This table holds calculated density and mean nearest-neighbour distance for 10 crystals of space group P6_3mc. The method is SevenNet-l3i5, and the program is SevenNet.

| crystal | density (g/cm³) | mean nearest-neighbour distance (Å) |
|---|---|---|
| TaC | 11.396 | 2.0837 |
| HfC | 10.691 | 2.2178 |
| MoC | 7.352 | 2.0501 |
| HgS | 7.129 | 2.6002 |
| MgHgSe2 | 5.471 | 2.6460 |
| CdS | 4.575 | 2.5720 |
| Zn2SeS | 4.574 | 2.3922 |
| ZnS | 3.994 | 2.3599 |
| MgCd2S3 | 3.795 | 2.5200 |
| AlSbO4 | 2.459 | 1.7600 |

No clear link between the mean nearest-neighbour distance and the density shows up in these rows. TaC (mean nearest-neighbour distance 2.0837 Å) and MoC (mean nearest-neighbour distance 2.0501 Å) are nearly level in mean nearest-neighbour distance. In density they differ clearly, 11.396 g/cm³ against 7.352 g/cm³. ZnS 2.3599 Å, CdS 2.5720 Å, HgS 2.6002 Å. Going down the group, the mean nearest-neighbour distance rises at each step. The mean nearest-neighbour distance ranges from 1.7600 Å for AlSbO4 up to 2.6460 Å for MgHgSe2.